Listed below are 14 crystals that contain tantalum with their mean nearest-neighbour distance, density of states near the Fermi level and density, as computed with PBE in VASP.

| crystal | mean nearest-neighbour distance (Å) | DOS within 0.2 eV of the Fermi level (states/eV per atom) | density (g/cm³) |
|---|---|---|---|
| Ta3VP4 (Pmm2) | 2.4800 | 0.193 | 9.692 |
| TaW5 (Cmmm) | 2.7576 | 0.385 | 18.518 |
| Ta3W2C5 (Immm) | 2.2097 | 0.393 | 14.743 |
| TaNbVC2 (R3m) | 2.1466 | 0.399 | 9.615 |
| HfTaGa4 (Pmmm) | 2.6530 | 0.417 | 10.195 |
| TaC (R3m) | 2.0860 | 0.434 | 11.363 |
| TaCr2W2 (I4/mmm) | 2.6500 | 0.469 | 14.605 |
| TaMo3 (Cmmm) | 2.7298 | 0.480 | 11.897 |
| TaV3C4 (Cmmm) | 2.1040 | 0.500 | 8.238 |
| TaRe2Mo2P5 (Amm2) | 2.4599 | 0.516 | 10.173 |
| TaV2CN2 (Amm2) | 2.1295 | 0.609 | 9.253 |
| Ta3Ru5W2 (P2/m) | 2.6396 | 0.625 | 15.039 |
| TiTaCu2 (Pmm2) | 2.7299 | 0.706 | 9.834 |
| HfTa3As2C2 (P3m1) | 2.3981 | 0.798 | 12.509 |

The density of states near the Fermi level is highest for HfTa3As2C2, at 0.798 states/eV per atom, and lowest for Ta3VP4, at 0.193 states/eV per atom. For these crystals, the density and the density of states near the Fermi level appear unrelated. Although their density is almost equal, 9.692 g/cm³ for Ta3VP4 and 9.834 g/cm³ for TiTaCu2, the two differ clearly in density of states near the Fermi level: 0.193 states/eV per atom against 0.706 states/eV per atom.